For 14 crystals that contain silicon, the longitudinal speed of sound, transverse speed of sound and volume per atom shown below come from calculations with SevenNet-0, run in SevenNet. A word of caution: calculations like these do not show that each crystal can be made, and some have never existed outside of paper.

```
crystal       structure  longitudinal speed of sound (km/s)  transverse speed of sound (km/s)  volume per atom (Å³)
SiO2             rutile                              11.908                               7.1                 8.034
Mg2TiSiO6           R-3                               8.506                               4.5                 9.828
Ga2SiO5            Pnma                               6.913                               3.7                11.726
Co2NiPtSi4           Pm                               5.603                               2.6                12.716
Ni2SiGe          P2_1/m                               5.262                               2.2                12.894
NiPdSi             P3m1                               4.461                               1.5                13.363
CrMoSi2            P2_1                               5.877                               2.2                13.463
CoNi2PdSi8         Pmm2                               5.823                               1.8                13.922
WSiGe              I4mm                               4.855                               2.3                14.501
Ta2V2Si4AsP3       I4mm                               5.553                               2.3                14.577
TiMoSi2Ge2         F222                               5.856                               2.7                14.959
ZrTiNb2Si4           Pm                               6.262                               3.2                15.954
Zr2HfTiSi8           Cm                               6.120                               3.1                16.174
Si5Ge3PbC3           Cm                               4.926                               2.2                16.198
```

Looking at longitudinal speed of sound alone, SiO2 leads with 11.908 km/s, and NiPdSi trails with 4.461 km/s. As a rule, transverse speed of sound and longitudinal speed of sound rise together in this table. WSiGe and CoNi2PdSi8 go against this tendency. WSiGe has the higher transverse speed of sound (2.3 km/s against 1.8 km/s), yet its longitudinal speed of sound is lower than that of CoNi2PdSi8: 4.855 km/s compared with 5.823 km/s. For longitudinal speed of sound, the 3 crystals that contain oxygen average 9.109 km/s, against 5.509 km/s for the others.